**Calculated values of band gap, ionisation energy and electron affinity for films that contain oxygen**

Using GPAW, PBEsol calculations were carried out for 15 films that contain oxygen. The table holds their calculated band gap, ionisation energy and electron affinity. Before these calculations, the structures were relaxed with PBE.

| crystal | crystal structure | film | band gap (eV) | ionisation energy (eV) | electron affinity (eV) |
|---|---|---|---|---|---|
| SrCuO2(001) | Cmcm | 4.0 Å | 0.37 | 4.3 | 3.9 |
| Cu2O(111) | Pn-3m | 7.5 Å | 0.52 | 4.5 | 4.0 |
| MgO(110) | rock salt | 16.5 Å | 2.09 | 4.7 | 2.7 |
| AlBiO3(11-20) | R3c | 5.4 Å | 2.41 | 5.0 | 2.6 |
| Ti2Ge3O10(001) | – | 7 Å, Ti at the surface | 1.39 | 5.4 | 4.0 |
| Ta2O5(010) | Cmmm | 6.6 Å | 1.62 | 5.7 | 4.1 |
| ZrO2(100) | P4_2/nmc | 21.7 Å | 3.53 | 6.0 | 2.4 |
| Al2O3(100) | C2/m | 17.4 Å | 4.21 | 6.9 | 2.7 |
| AlGaO3(100) | C2/m | 17.7 Å | 2.95 | 6.9 | 3.9 |
| SiGeO4(001) | P2_1/c | 9.4 Å | 2.56 | 7.1 | 4.6 |
| ZrHfTi2O8(100) | I-4m2 | 10.2 Å | 2.85 | 7.2 | 4.3 |
| GeO2(001) | Pbcn | 9.7 Å | 2.17 | 7.5 | 5.4 |
| HfTiO4(100) | P-42_1m | 9.5 Å | 2.83 | 7.6 | 4.8 |
| ZrGeO4(100) | I-4m2 | 3.9 Å | 3.14 | 7.7 | 4.6 |
| SiO2(0001) | P3_121 | 11.0 Å | 3.66 | 8.4 | 4.7 |

Al2O3(100) had the largest band gap, at 4.21 eV, and SrCuO2(001) the smallest, at 0.37 eV. The ionisation energy mostly rose with the band gap across the table.

ZrO2(100) (band gap 3.53 eV, ionisation energy 6.0 eV) and GeO2(001) (band gap 2.17 eV, ionisation energy 7.5 eV) did not fit: the crystal with the larger band gap had the lower ionisation energy. Al2O3(100) and HfTiO4(100) did not follow the tendency either. Although Al2O3(100) had the larger band gap, 4.21 eV to 2.83 eV, its ionisation energy of 6.9 eV was lower than the 7.6 eV found for HfTiO4(100). The 3 crystals that contain aluminium had a mean band gap of 3.19 eV. The others had a mean of 2.23 eV.